The table lists 13 crystals that contain gallium. For each one it gives the formation energy, transverse speed of sound and elastic constant C13. All values were calculated with HSE06 in the unnamed code.

```
crystal	structure	formation energy (eV/atom)	transverse speed of sound (km/s)	C13 (GPa)
Ca2GaAgSe4	I-42m	-1.23	1.34	37
HfZn3Ga3	R-3m	-0.21	2.56	31
GaPd5P	P4/mmm	-0.76	2.61	120
AlGaAu2O4	R-3m	-1.55	2.65	106
Al4GaIr5	P4/mmm	-1.04	2.98	180
Al2GaSbAs2	P3m1	-0.43	3.02	33
GaRh5P	P4/mmm	-0.63	3.03	202
AlGa2Co2	P-3m1	-0.08	3.22	83
GaNi5P	P4/mmm	-0.48	3.46	140
AlGaCu2O4	R-3m	-1.80	3.54	94
V2Ga	I4/mmm	-0.29	3.85	110
Sc4GaN5	R-3m	-1.68	5.35	95
Al4GaN5	R-3m	-1.09	6.71	68
```

The transverse speed of sound and the elastic constant C13 vary here without a clear connection. At the top for elastic constant C13 stands GaRh5P, with 202 GPa. At the bottom stands HfZn3Ga3, with 31 GPa.